The table lists the elastic constant C13, longitudinal speed of sound and formation energy of 10 crystals that contain phosphorus, which I calculated with PET-MAD-S 1.6 in UPET 0.3.1. I list the mean atomic mass for reference. It comes from the formula, not from the calculations.

```
crystal	structure	mean atomic mass (u)	C13 (GPa)	longitudinal speed of sound (km/s)	formation energy (eV/atom)
Na6BiP	P-6m2	47.24	3.75	3.5	-0.463
AlGa3Sb2P2	P3m1	67.70	29.62	4.9	-0.343
Al2In3Sb4P	R3m	91.64	30.04	4.0	-0.223
Al5As4P	R3m	46.56	34.19	6.0	-0.634
Ga2InP3	P3m1	57.86	36.37	5.4	-0.439
Al3Ga2AsP4	R3m	41.92	36.56	6.4	-0.628
Al6P5N	P31m	27.56	45.21	8.3	-0.783
Al2SbP	P-4m2	51.67	46.36	5.6	-0.418
Ga2InP3	I-4m2	57.86	54.53	5.5	-0.450
Al3SbPN	P3m1	41.28	54.81	5.7	-0.382
```

Al6P5N has the highest longitudinal speed of sound in the table (8.3 km/s), and Na6BiP has the lowest longitudinal speed of sound (3.5 km/s). Crystals with a higher longitudinal speed of sound mostly have a lower mean atomic mass. One exception is Ga2InP3 (P3m1): its longitudinal speed of sound is higher than that of Na6BiP (5.4 km/s against 3.5 km/s), yet its mean atomic mass is higher (57.86 u against 47.24 u).